The following table reports calculated shear modulus, transverse speed of sound and effective hole mass for 11 crystals that contain oxygen, obtained with PBEsol in the unnamed plane-wave code.

| crystal | structure | shear modulus (GPa) | transverse speed of sound (km/s) | hole mass (mₑ) |
|---|---|---|---|---|
| SiGeSn2O8 | P2/m | 115.3 | 4.30 | 1.37 |
| Hf2SiGeO8 | Cmmm | 124.0 | 4.02 | 1.73 |
| HfGeO4 | Pmn2_1 | 112.1 | 3.75 | 1.77 |
| Li2CrO4 | Cmcm | 26.8 | 3.04 | 1.93 |
| Na2GeO2 | P2_12_12_1 | 27.9 | 2.87 | 2.04 |
| BaSr5O6 | P-62m | 43.7 | 2.83 | 0.78 |
| ZnTe2O5 | Pbcn | 31.3 | 2.33 | 0.66 |
| YBiSeO2 | Cmcm | 34.8 | 2.12 | 0.57 |
| SnSiO4 | C2 | 12.9 | 1.99 | 2.18 |
| Li2PbO2 | P2_12_12_1 | 21.3 | 1.83 | 0.97 |
| LiCu7O4 | C2/m | 8.1 | 1.19 | 0.43 |

In general, the transverse speed of sound increases with the shear modulus, so that a higher shear modulus mostly goes along with a higher transverse speed of sound. This trend is not without exceptions. YBiSeO2 has a higher shear modulus than Li2CrO4 (34.8 GPa against 26.8 GPa), yet its transverse speed of sound is lower (2.12 km/s against 3.04 km/s). Separating the 4 crystals that contain germanium from the rest gives mean values of the shear modulus of 94.8 GPa and 25.6 GPa, respectively. The shear modulus ranges from 8.1 GPa for LiCu7O4 to 124.0 GPa for Hf2SiGeO8. These results do not indicate whether each crystal can be prepared, and some of the structures exist only on paper.